The table lists maximum atomic spin moment and density of states near the Fermi level for 8 point defects in crystals that contain vanadium, calculated with LDA in CP2K. These calculations start from structures relaxed with PBE.

| crystal | crystal structure | defect | max. spin moment of an atom (μB) | DOS within 0.4 eV of the Fermi level (states/eV per atom) |
|---|---|---|---|---|
| ScV2BrN2 | P-6m2 | Se-doped, cell of 24 atoms | 0.00 | 0.726 |
| V2Si3C5 | P3m1 | Sb-doped, cell of 40 atoms | 0.00 | 0.407 |
| TiVO4 | Cmmm | Ti vacancy, +1% biaxial strain in the (001) plane, cell of 23 atoms | 0.00 | 0.067 |
| VSi3C4 | P3m1 | N-doped, cell of 32 atoms | 0.00 | 0.271 |
| VSiC2 | P3m1 | Al-doped, cell of 36 atoms | 0.54 | 0.540 |
| V2MnFe | P4/mmm | 25% Cr | 0.55 | 0.787 |
| VNiSi | P-62m | 16.7% Sb | 0.69 | 1.002 |
| V4GeS8 | F-43m | S vacancy (4-fold site), cell of 25 atoms | 1.07 | 0.568 |

A larger maximum atomic spin moment generally goes with a higher density of states near the Fermi level, though not in every case. Al-doped VSiC2 and Se-doped ScV2BrN2 break the pattern. Maximum atomic spin moment: 0.54 μB for Al-doped VSiC2, 0.00 μB for Se-doped ScV2BrN2. Density of states near the Fermi level: 0.540 states/eV per atom for Al-doped VSiC2, 0.726 states/eV per atom for Se-doped ScV2BrN2, so the density of states near the Fermi level of Al-doped VSiC2 is lower. The same break in the trend shows for the S vacancy in V4GeS8 and V2MnFe with 25% Cr. The maximum atomic spin moment of the S vacancy in V4GeS8 is larger, 1.07 μB against 0.55 μB, while its density of states near the Fermi level (0.568 states/eV per atom) is lower than that of V2MnFe with 25% Cr (0.787 states/eV per atom).